Each row gives the maximum zone-centre phonon frequency without LO shift, minimum optical phonon frequency and volume per atom of one of 13 crystals that contain selenium, as calculated with PET-MAD-S 1.6+D3(BJ) in UPET 0.3.1.

| crystal | max. phonon at Γ, no LO shift (cm⁻¹) | min. optical phonon at Γ (cm⁻¹) | volume per atom (Å³) |
|---|---|---|---|
| Sb4Te5Se (C2/m) | 181.9 | 38 | 31.9 |
| BiSbTe2Se (Cm) | 182.8 | 34 | 31.8 |
| In2Ag2Te3Se (C2) | 193.8 | 24 | 31.8 |
| Sb4Te4SeS (Cm) | 228.6 | 35 | 30.2 |
| In4TeSe2S (R3m) | 263.7 | 19 | 29.9 |
| BiSb3Te2Se4 (Cm) | 201.2 | 37 | 29.3 |
| Sb2TeSe2 (R-3m) | 206.0 | 59 | 28.8 |
| Hg5Se2S3 (R3m) | 274.8 | 16 | 27.1 |
| Cd2SeS (P-4m2) | 255.7 | 45 | 26.6 |
| Hf4TiSe10 (C2/m) | 270.5 | -39 | 24.5 |
| HfSeS (C2/m) | 308.5 | 56 | 23.9 |
| ZrHfSeS3 (Pm) | 316.6 | 66 | 23.3 |
| ZrHf3Se2S6 (Pm) | 325.0 | 22 | 23.2 |

As a rule, a larger volume per atom goes with a lower maximum zone-centre phonon frequency without LO shift, though not in every case. Sb4Te4SeS and BiSb3Te2Se4 do not fit. The volume per atom is larger for Sb4Te4SeS (30.2 Å³ against 29.3 Å³), while the maximum zone-centre phonon frequency without LO shift of Sb4Te4SeS is higher (228.6 cm⁻¹ against 201.2 cm⁻¹). Likewise, In4TeSe2S and Sb2TeSe2 do not follow the trend. Of the two, In4TeSe2S has the larger volume per atom (29.9 Å³ against 28.8 Å³), while its maximum zone-centre phonon frequency without LO shift, 263.7 cm⁻¹, is higher than the 206.0 cm⁻¹ of Sb2TeSe2. Of all entries, Sb4Te5Se has the largest volume per atom, at 31.9 Å³, and ZrHf3Se2S6 the smallest, at 23.2 Å³. A negative value in the phonon column marks an imaginary frequency. The structure in this form is therefore not stable.